The values in the following table, the density of states near the Fermi level, estimated Vickers hardness and elastic constant C33 of 8 crystals that contain carbon, were obtained from PBEsol calculations in the unnamed plane-wave code.

```
crystal            DOS within 0.2 eV of the Fermi level (states/eV per atom)  estimated Vickers hardness (GPa)  C33 (GPa)
SiC (I-4m2)                                                             0.22                              6.43      374.1
Si3Ge2SnC2 (P3m1)                                                       0.15                              9.32      264.0
Si4GeC (P3m1)                                                           0.15                              7.73      248.2
Ge3C (P3m1)                                                             0.22                              7.32      229.3
Si2Ge3C (P3m1)                                                          0.15                              7.08      221.2
GeSn2C (P6_3mc)                                                         0.22                              4.78      156.6
Ge3Sn2C (P3m1)                                                          0.12                              5.70      153.7
GeSn2C (P-4m2)                                                          0.18                              5.72      120.1
```

Crystals with a higher estimated Vickers hardness tend to have a higher elastic constant C33 as well. Si4GeC and SiC provide a counterexample. The estimated Vickers hardness of Si4GeC is higher (7.73 GPa against 6.43 GPa), but the elastic constant C33 of Si4GeC is lower (248.2 GPa against 374.1 GPa).